The volume per atom and estimated Vickers hardness given here for 12 crystals of four elements are calculated values (PET-OMAD-S, UPET).

```
crystal,volume per atom (Å³),estimated Vickers hardness (GPa)
AlGaIn2N4 (Pm),13.17,11.3
Al3GaP2N2 (P3m1),15.21,7.5
AlGaAsP (Pm),21.50,6.0
GaIn3AsN3 (Cm),17.08,5.8
Ga4InAs2P3 (Cm),22.09,5.6
AlIn5AsP5 (P1),24.92,4.6
GaIn3As3N (Pmm2),23.18,4.5
Al2Ga3Sb4As (Imm2),27.50,4.3
Ga3InSb3P (R3m),27.61,3.9
Al2InSb2As (P3m1),28.68,3.8
AlGa2In2Sb5 (R3m),31.04,3.5
AlGa2In3Sb6 (C2),31.58,3.5
```

For most pairs of crystals in the table, the one with the higher estimated Vickers hardness has the smaller volume per atom. One deviation concerns AlGaAsP and GaIn3AsN3: with 6.0 GPa against 5.8 GPa, AlGaAsP has the higher estimated Vickers hardness, yet its volume per atom, 21.50 Å³, is larger than the 17.08 Å³ of GaIn3AsN3. The 4 crystals that contain nitrogen have a mean estimated Vickers hardness of 7.3 GPa, compared with 4.4 GPa for the others. Calculations of this kind do not establish whether all of these crystals can be synthesized. Some of them exist only as computed structures.